# C-axis product of resistivity and mean free path, basal-plane Drude plasma energy, c-axis phonon-limited resistivity at 300 K and lattice parameter a across crystals of space group P-62m

For 11 crystals of space group P-62m I calculated the c-axis product of resistivity and mean free path, basal-plane Drude plasma energy, c-axis phonon-limited resistivity at 300 K and lattice parameter a with r2SCAN, using the unnamed code. The results are in the table below.

```
crystal,c-axis product of resistivity and mean free path (×10⁻¹⁶ Ω m²),basal-plane Drude plasma energy (eV),c-axis phonon-limited resistivity at 300 K (μΩ cm),a (Å)
ScHf5,18.828,3.5,38.6,5.5671
Ta2NbN3,37.244,3.2,13.3,5.2094
ScTi5,17.191,3.2,69.3,5.2048
TaN,39.255,3.3,11.4,5.1998
Ta2VN3,29.061,2.9,23.2,5.1035
AlAg5,9.136,7.1,3.7,4.9828
Pd5Mo,13.027,3.0,44.3,4.8009
Rh5Mo,5.015,4.7,12.7,4.7173
AlRu5,8.522,4.4,67.8,4.6726
NiRu2,5.467,4.5,21.2,4.5840
AlCu5,6.924,7.6,3.0,4.4320
```

Basal-plane Drude plasma energy ranges from 2.9 eV for Ta2VN3 up to 7.6 eV for AlCu5. I see a general tendency for a higher basal-plane Drude plasma energy to go with a smaller c-axis product of resistivity and mean free path. One exception is TaN: its basal-plane Drude plasma energy is higher than that of Pd5Mo (3.3 eV against 3.0 eV), yet its c-axis product of resistivity and mean free path is larger (39.255 ×10⁻¹⁶ Ω m² against 13.027 ×10⁻¹⁶ Ω m²). The 3 crystals that contain aluminium have a mean basal-plane Drude plasma energy of 6.4 eV. The others average 3.5 eV.